Crystals that contain caesium, calculated density, mean nearest-neighbour distance and band gap

The table lists the density, mean nearest-neighbour distance and band gap of 18 crystals that contain caesium, as calculated with PBEsol in CP2K 2026.2. The mean atomic mass is not a calculated result but follows from the formula.

| crystal | density (g/cm³) | mean atomic mass (u) | mean nearest-neighbour distance (Å) | band gap (eV) |
|---|---|---|---|---|
| CsPH2O4 (P2_1/m) | 3.3 | 28.7 | 1.477 | 5.182 |
| CsRbMg2F6 (P4/mmm) | 4.4 | 38.1 | 2.238 | 6.731 |
| CsMo2BiO8 (P-3m1) | 4.1 | 55.1 | 1.942 | 3.398 |
| CsIO3 (R3m) | 5.1 | 61.6 | 2.151 | 2.016 |
| CsRb3Ag2Bi2F12 (P-4m2) | 5.1 | 62.5 | 2.482 | 2.246 |
| Cs2ScAgCl6 (P4/mmm) | 3.7 | 63.1 | 2.712 | 1.918 |
| CsReN2F2 (C2/c) | 5.6 | 64.2 | 2.007 | 1.119 |
| Cs2AgBiF6 (Fm-3m) | 5.6 | 69.7 | 2.500 | 2.407 |
| CsTiICl2 (P4/mmm) | 4.2 | 75.7 | 2.827 | 0.000 |
| Cs2Sn2BrCl5 (I4/mmm) | 3.5 | 76.0 | 3.034 | 0.542 |
| Cs2SnPbCl6 (P4/m) | 3.8 | 80.4 | 2.971 | 1.460 |
| Cs2SeBr6 (Fm-3m) | 4.4 | 91.6 | 2.868 | 1.550 |
| Cs2Cd2Br5Cl (I4/mmm) | 4.7 | 92.6 | 2.943 | 0.691 |
| CsLuS2 (P6_3/mmc) | 5.8 | 93.0 | 2.872 | 2.129 |
| CsTiI2Cl (P4/mmm) | 4.6 | 94.0 | 2.919 | 0.000 |
| CsKIBr (P4mm) | 3.3 | 94.7 | 3.420 | 3.835 |
| Cs4Si3Te3 (Fmm2) | 3.9 | 99.9 | 3.009 | 0.000 |
| Cs2BiSbTe4 (C2/m) | 5.7 | 138.4 | 3.297 | 0.749 |

Among the listed crystals, the mean nearest-neighbour distance is largest for CsKIBr, at 3.420 Å, and smallest for CsPH2O4, at 1.477 Å. In general, the mean atomic mass is higher where the mean nearest-neighbour distance is larger. Cs2Sn2BrCl5 and CsLuS2 go against this. Although the mean nearest-neighbour distance of Cs2Sn2BrCl5 (3.034 Å) is larger than that of CsLuS2 (2.872 Å), a lower mean atomic mass is obtained for Cs2Sn2BrCl5: 76.0 u against 93.0 u.

Band gaps from PBEsol are, as a rule, smaller than those obtained in measurements.